I calculated the maximum shift of a host atom and outward shift of the neighbours of 15 point defects in crystals that contain magnesium with MACE-MPA-0, using MACE, and the values are collected below.

```
crystal,crystal structure,defect,max. shift of a host atom (Å),mean outward shift of neighbours (Å)
MgZnTe2,P3m1,"Te vacancy (next to 4 Zn), cell of 31 atoms",1.710,0.04
MgTi2GeO6,R3,"Mg vacancy, cell of 39 atoms",0.816,0.06
Mg2ZnCdO4,Pm,"O vacancy (next to 1 Cd, 1 Mg and 2 Zn), cell of 31 atoms",0.733,0.02
MgZn2CdO4,P3m1,"O vacancy (next to 1 Cd and 3 Zn), cell of 31 atoms",0.482,-0.16
Mg2Cd3O5,C2/m,"Mg vacancy, cell of 29 atoms",0.338,0.25
Mg3ZnO4,Pmmm,"O vacancy (site 2 of 3), cell of 31 atoms",0.280,-0.03
CaMgO4,P2_1/c,"Mg vacancy, cell of 23 atoms",0.257,0.21
Mg4SiGeO8,P3m1,"Si-on-Mg antisite (site 2 of 2), cell of 28 atoms",0.163,0.02
MgCuAs,P4/nmm,"As vacancy, cell of 23 atoms",0.136,-0.08
MgTe,wurtzite,"Mg vacancy, cell of 35 atoms",0.134,-0.12
Mg3Sb2,P-3m1,"Mg vacancy (6-fold site), cell of 44 atoms",0.102,0.03
Mg4CdSe5,R3m,"Cd-on-Mg antisite (site 3 of 4), cell of 30 atoms",0.091,0.08
MgZn3S4,P3m1,"Zn vacancy (site 1 of 3), cell of 31 atoms",0.065,0.03
MgAu,CsCl type,"Mg vacancy, cell of 31 atoms",0.053,-0.01
Mg3Zn5O8,Imm2,"Zn-on-Mg antisite (site 2 of 3), cell of 32 atoms",0.027,0.02
```

The maximum shift of a host atom ranges from 0.027 Å for the Zn-on-Mg antisite in Mg3Zn5O8 to 1.710 Å for the Te vacancy in MgZnTe2. I find no clear link between the maximum shift of a host atom and the outward shift of the neighbours in this set.